# Values of lattice parameter a, formation energy and minimum direct gap in crystals of space group I-42m

What follows is a table of lattice parameter a, formation energy and minimum direct gap for 13 crystals of space group I-42m, computed with PBEsol in ABINIT 10.8.3. Only the mean atomic mass is not a calculated value here. It is taken from the formula of each crystal.

```
crystal     mean atomic mass (u)   a (Å)  formation energy (eV/atom)  minimum direct gap (eV)
Zr2HfTiO8                  44.73  5.0119                       -3.43                     3.59
BaSrZr2O6                  50.34  5.8109                       -3.37                     3.55
SrMgTi2O6                  30.37  5.3159                       -3.04                     2.31
SrCaTi2O6                  31.94  5.4015                       -3.26                     2.27
KTi2BiO6                   43.98  5.4337                       -2.47                     2.16
SrTi2PbO6                  48.65  5.5107                       -2.82                     2.03
KLaTi2O6                   36.97  5.4587                       -3.13                     2.00
KAg2PS4                    51.76  6.5085                       -0.50                     1.67
AlGa3P4                    45.01  5.4513                       -0.45                     1.51
AlGa2InP4                  50.64  5.5499                       -0.39                     1.47
Ga3InP4                    55.99  5.5525                       -0.35                     1.31
Al4SbAs3                   56.81  5.8000                       -0.34                     1.03
AlGa2InAs4                 72.62  5.7655                       -0.31                     0.47
```

As a rough guide, the crystals whose lattice parameter a is larger are mostly also the ones whose mean atomic mass is higher. Compare BaSrZr2O6 with Ga3InP4: the lattice parameter a is 5.8109 Å for BaSrZr2O6 and 5.5525 Å for Ga3InP4, so BaSrZr2O6 has the larger lattice parameter a. Even so, its mean atomic mass of 50.34 u is lower than the 55.99 u of Ga3InP4. BaSrZr2O6 and AlGa2InAs4 have nearly the same lattice parameter a (5.8109 Å and 5.7655 Å), but their mean atomic mass differs clearly: 50.34 u against 72.62 u.